### Calculated minimum direct gap, mean nearest-neighbour distance and electron affinity for films with (100) faces

For each of 15 films with (100) faces, the minimum direct gap, mean nearest-neighbour distance and electron affinity were calculated with r2SCAN in VASP 6.6.1 and entered in the table below.

```
crystal          crystal structure    film  minimum direct gap (eV)  mean nearest-neighbour distance (Å)  electron affinity (eV)
AlGa4Sb5(100)                 Imm2   6.5 Å                    0.465                                 2.65                   4.609
Ga3In2Sb5(100)                Imm2   6.7 Å                    0.594                                 2.69                   4.441
InCd2CuS4(100)               I-42m  14.1 Å                    1.173                                 2.39                   4.132
AlGa2Sb2As(100)               Imm2   4.3 Å                    1.074                                 2.51                   4.040
BaTeS2(100)                P-42_1m   7.2 Å                    1.819                                 2.61                   3.910
GaB2As3(100)                  Imm2   3.6 Å                    1.835                                 2.06                   3.846
AlIn2SbAs2(100)               Imm2   8.5 Å                    1.264                                 2.58                   3.828
Al2Ga3As5(100)               I-4m2   4.0 Å                    2.069                                 2.39                   3.612
BPS4(100)                      I-4  13.2 Å                    2.573                                 1.94                   3.370
CdPb2S3(100)                  Immm   8.0 Å                    2.062                                 2.58                   3.168
RbKS3(100)                  Cmc2_1   7.4 Å                    1.997                                 2.51                   2.710
Sc5InN6(100)                  C2/m   9.6 Å                    1.056                                 2.12                   2.616
SiO2(100)                 I4_1/amd   3.5 Å                    6.052                                 1.68                   2.554
YSc4N5(100)                   I4/m   3.6 Å                    1.275                                 2.11                   2.353
HfO2(100)                 P4_2/nmc   3.6 Å                    4.511                                 1.98                   1.964
```

Sorting the table by mean nearest-neighbour distance shows the electron affinity increasing for the most part. A departure from this is found for RbKS3(100) and GaB2As3(100). Although the mean nearest-neighbour distance of RbKS3(100) is larger (2.51 Å versus 2.06 Å), its electron affinity is smaller (2.710 eV versus 3.846 eV). Ga3In2Sb5(100) shows the largest mean nearest-neighbour distance in the table (2.69 Å), SiO2(100) the smallest (1.68 Å).